Results for crystals of space group P2/m that contain sulfur: minimum direct gaps

Using VASP with G0W0@PBE, we computed minimum direct gaps for 7 crystals of space group P2/m that contain sulfur. The values follow. Structures were relaxed beforehand with PBE+D3(BJ). The mean atomic mass is taken from the formula rather than computed.

```
crystal    minimum direct gap (eV)  mean atomic mass (u)
Hf2PtSnS8                    1.480                  77.3
TiPtS4                       1.038                  61.9
ZrPtSe2S2                    1.216                  84.7
PtSnS4                       1.715                  73.7
ZrHf2TiS8                    1.438                  62.7
HfPtSe2S2                    1.381                  99.3
PtSnSe2S2                    1.088                  89.3
```

The minimum direct gap spans from 1.038 eV for TiPtS4 to 1.715 eV for PtSnS4. No clear link between the mean atomic mass and the minimum direct gap appears here.

Calculations of this kind do not show whether all of these crystals can be made, and some exist only on paper.